# Calculated net spin moments per atom of crystals that contain nickel

For 17 crystals that contain nickel, the net spin moments per atom were calculated with r2SCAN, using VASP. The results are given in the table below. The structures used here come from an earlier relaxation with PBEsol. The mean atomic mass in the table is not a result of the calculations. It follows directly from the formula.

| crystal | structure | net moment per atom (μB) | mean atomic mass (u) |
|---|---|---|---|
| Fe3Ni | Fm-3m | 2.297 | 57 |
| Fe5Co6NiPt2 | P4mm | 1.915 | 77 |
| Mn3Co2Ni7 | Pmmm | 1.524 | 58 |
| Mn3Ni2PtSb3 | P3m1 | 1.359 | 94 |
| FeNi3 | Cu3Au type | 1.297 | 58 |
| MnCoNi3Pd3 | P-4m2 | 1.136 | 76 |
| LaCo4Ni | Cmmm | 1.022 | 72 |
| CoNiPt2 | P3m1 | 0.850 | 127 |
| Ni3Pd | Imm2 | 0.653 | 71 |
| TiNi4GeO8 | F-43m | 0.571 | 35 |
| Ni2SiO4 | spinel | 0.571 | 30 |
| CoNi2Mo2 | I4mm | 0.417 | 74 |
| Fe2Ni3IrB6 | Amm2 | 0.297 | 45 |
| Zn3Ni12Ge | Im-3m | 0.290 | 61 |
| NiAs2O4 | P4_2/mbc | 0.286 | 39 |
| NiCu | C2/m | 0.200 | 61 |
| CoNiPt2 | Cmmm | 0.000 | 127 |

The mean atomic mass does not follow the net spin moment per atom in any clear way across this set. The largest net spin moment per atom in the table belongs to Fe3Ni (2.297 μB), and the smallest belongs to CoNiPt2 (Cmmm) (0.000 μB). Splitting the table by whether the crystals contain iron gives 4 crystals with a mean net spin moment per atom of 1.452 μB, and a mean of 0.683 μB for the rest.